## Calculated net spin moment per atom and degree of spin polarisation near the Fermi level for crystals that contain silicon

This table reports the net spin moment per atom and degree of spin polarisation near the Fermi level of 10 crystals that contain silicon, calculated with optB88-vdW using SIESTA 5.4.2. The geometries used here come from an earlier relaxation with PBEsol.

| crystal | structure | net moment per atom (μB) | degree of spin polarisation (%) |
|---|---|---|---|
| CdCoIrSi | P4mm | 0.0 | 3 |
| La2NiSiO6 | P4/mmm | 0.1 | 57 |
| CoRuSi2 | P2_1 | 0.2 | 11 |
| Co3Pd3Si2Ge | Pm | 0.2 | 42 |
| La2MnSiO6 | P4/mmm | 0.3 | 70 |
| Mn2Ni4HgSi | R-3m | 1.0 | 16 |
| Mn2CdNi4Si | R-3m | 1.0 | 17 |
| Mn2ZnNi4Si | R-3m | 1.0 | 23 |
| Mn2Ni4AuSi | R-3m | 1.0 | 28 |
| MgMn2Ni4Si | R-3m | 1.0 | 23 |

Here the degree of spin polarisation near the Fermi level and the net spin moment per atom appear to be largely unrelated. The lowest degree of spin polarisation near the Fermi level is found for CdCoIrSi (3 %), the highest degree of spin polarisation near the Fermi level for La2MnSiO6 (70 %). These calculations do not establish that all of the crystals can be made, and some of them exist only on paper.